**The effective electron mass and effective hole mass of crystals that contain calcium**

Below, the effective electron mass and effective hole mass of 10 crystals that contain calcium are shown. These values were obtained from r2SCAN calculations in the unnamed code. The crystal structures were relaxed beforehand with PBEsol. This is a different method.

```
crystal               electron mass (mₑ)  hole mass (mₑ)
Ca4ZrHf3S12 (Pm)                    0.51            0.65
Ca2ZrHfS6 (Pmc2_1)                  0.52            0.66
Ca4Zr3HfS12 (Pm)                    0.54            0.68
Ba2Ca3As2O2 (I4/mmm)                0.57            0.90
SrCaZr2O6 (I-42m)                   0.90            1.00
BaCaTi2O6 (Pm)                      0.73            1.24
BaCaZr2O6 (Pm)                      0.61            1.66
Ca2ClF3 (R3m)                       0.62            1.95
SrCa2F6 (P-3m1)                     0.55            2.52
SrCaPt3O8 (R3m)                     1.58            2.58
```

In most cases, a larger effective hole mass goes with a larger effective electron mass. Exceptions may occur. One exception is SrCa2F6 compared with SrCaZr2O6: SrCa2F6 has the larger effective hole mass of the two (2.52 mₑ against 1.00 mₑ), yet its effective electron mass is smaller (0.55 mₑ against 0.90 mₑ). The effective electron mass ranges from 0.51 mₑ for Ca4ZrHf3S12 to 1.58 mₑ for SrCaPt3O8. Of these crystals, 3 contain strontium. Their mean effective electron mass is 1.01 mₑ. For the others, it is 0.59 mₑ.